Comparison of maximum zone-centre phonon frequency without LO shift, formation energy, volume per atom and minimum optical phonon frequency across crystals that contain indium

Calculations with PBEsol in SIESTA 5.4.2 were carried out for 6 crystals that contain indium, and the resulting maximum zone-centre phonon frequency without LO shift, formation energy, volume per atom and minimum optical phonon frequency are tabulated below.

```
crystal   structure  max. phonon at Γ, no LO shift (cm⁻¹)  formation energy (eV/atom)  volume per atom (Å³)  min. optical phonon at Γ (cm⁻¹)
AlInPt6      P4/mmm                                   265                       −0.51                15.297                            75.03
Sc3InO        Pm-3m                                   465                       −1.63                17.127                           153.42
In3AsN2       I-4m2                                   470                       −0.01                19.518                            55.10
Al2In     CdI2 type                                   266                        0.14                19.576                            36.02
In7As3P4        R3m                                   324                       −0.20                27.054                            26.42
InAs       wurtzite                                   218                       −0.21                28.706                            37.60
```

Of the crystals listed, InAs has the largest volume per atom (28.706 Å³), while AlInPt6 has the smallest volume per atom (15.297 Å³). The minimum optical phonon frequency and the volume per atom are seen to move in opposite directions in most cases, so that crystals with a higher minimum optical phonon frequency tend to show a smaller volume per atom.

If Sc3InO is compared with AlInPt6, the tendency is seen to be reversed. The minimum optical phonon frequency of Sc3InO (153.42 cm⁻¹) is higher than that of AlInPt6 (75.03 cm⁻¹), whereas its volume per atom (17.127 Å³) is larger than that of AlInPt6 (15.297 Å³). The table may be divided into the 3 crystals that contain arsenic and the others. The mean volume per atom is 25.093 Å³ in the first group and 17.333 Å³ in the second.